# Mean nearest-neighbour distance and ionisation energy of films that contain gallium

The table lists the mean nearest-neighbour distance and ionisation energy of 16 films that contain gallium, calculated with r2SCAN in the unnamed code.

```
crystal,crystal structure,film,mean nearest-neighbour distance (Å),ionisation energy (eV)
GaBi(110),zinc blende,11.2 Å,2.737,4.2
Al2Ga3InSb6(10-10),P31m,19.7 Å,2.663,4.8
AlGa2InSb4(11-20),R3m,4.4 Å,2.635,5.1
Ga2In3As5(11-20),R3m,4.2 Å,2.477,5.4
Ga3InSb2As2(11-20),P3m1,4.3 Å,2.477,5.5
GaAs(10-10),wurtzite,13.8 Å,2.423,5.1
Ga2InAsP2(010),Imm2,6.0 Å,2.404,5.3
AlGa2AsP2(010),–,"12 Å, As at the surface",2.356,5.6
GaAlP2(11-20),P3m1,7.7 Å,2.319,5.9
AgGaS2(110),I-42d,6.0 Å,2.283,6.2
GaInSbN(11-20),R3m,5.8 Å,2.132,4.8
AlGaAsN(11-20),P3m1,7.0 Å,2.005,5.1
ScZnGaO4(11-20),R3m,4.9 Å,1.908,6.0
Li3Al2GaO6(010),C2/m,8.5 Å,1.881,6.3
GaInO3(001),C2/m,5.9 Å,1.881,6.9
GaAlN2(11-20),P3m1,9.5 Å,1.859,6.0
```

No crystal in the table exceeds the mean nearest-neighbour distance of GaBi(110), which is 2.737 Å, and none falls below that of GaAlN2(11-20), which is 1.859 Å. As a rule, a higher ionisation energy goes with a smaller mean nearest-neighbour distance, though not in every case. The tendency does not hold for Ga3InSb2As2(11-20) and GaInSbN(11-20). The ionisation energy of Ga3InSb2As2(11-20), 5.5 eV, is higher than that of GaInSbN(11-20), 4.8 eV, but its mean nearest-neighbour distance, 2.477 Å, is larger than the 2.132 Å of GaInSbN(11-20). Likewise, AlGa2AsP2(010) has a higher ionisation energy than AlGaAsN(11-20) (5.6 eV versus 5.1 eV), while the mean nearest-neighbour distance of AlGa2AsP2(010) is larger (2.356 Å versus 2.005 Å).